Table of mean nearest-neighbour distance and surface energy for films with (100) faces that contain niobium

In the table I have put together the mean nearest-neighbour distance and surface energy of 14 films with (100) faces that contain niobium. I calculated every value myself in VASP at the PBE level.

| crystal | crystal structure | film | mean nearest-neighbour distance (Å) | surface energy (J/m²) |
|---|---|---|---|---|
| NbVO5(100) | Pmn2_1 | 7.4 Å | 1.739 | 0.364 |
| NbVO4(100) | I-4m2 | 3.9 Å | 1.896 | 0.498 |
| Nb2O5(100) | C2/m | 13.0 Å | 1.866 | 0.596 |
| YNbO4(100) | P2_1 | 5.2 Å | 1.987 | 0.796 |
| MgNb2O6(100) | P-42_1m | 7.1 Å | 1.887 | 0.828 |
| NbAlO4(100) | C2/m | 17.5 Å | 1.871 | 1.381 |
| ScNbSi2(100) | Pmn2_1 | 9.2 Å | 2.517 | 1.806 |
| NbNi2Ge(100) | Pmmn | 6.0 Å | 2.457 | 1.833 |
| TiNb(100) | Cmmm | 4.9 Å | 2.738 | 1.875 |
| NbNi3(100) | Pmmn | 4.3 Å | 2.453 | 2.116 |
| TaNbP2(100) | Imm2 | 6.7 Å | 2.464 | 2.614 |
| TaNbN2(100) | Imm2 | 4.4 Å | 2.109 | 2.992 |
| HfNb2C3(100) | C2/m | 14.4 Å | 2.205 | 3.206 |
| NbWMo(100) | Fmm2 | 4.8 Å | 2.556 | 3.237 |

The surface energy ranges from 0.364 J/m² for NbVO5(100) to 3.237 J/m² for NbWMo(100). When I compared the mean nearest-neighbour distance with the surface energy, a larger mean nearest-neighbour distance was most of the time linked to a higher surface energy. An example that breaks the pattern is ScNbSi2(100) compared with TaNbN2(100). Its mean nearest-neighbour distance (2.517 Å) is larger than that of TaNbN2(100) (2.109 Å), and still its surface energy (1.806 J/m²) is lower than the 2.992 J/m² of TaNbN2(100). The comparison of TiNb(100) with HfNb2C3(100) breaks the tendency too: TiNb(100) has a larger mean nearest-neighbour distance, 2.738 Å rather than 2.205 Å, but a surface energy that is lower, 1.875 J/m² rather than 3.206 J/m². The 6 crystals that contain oxygen have a mean surface energy of 0.744 J/m², while the others have a mean of 2.460 J/m².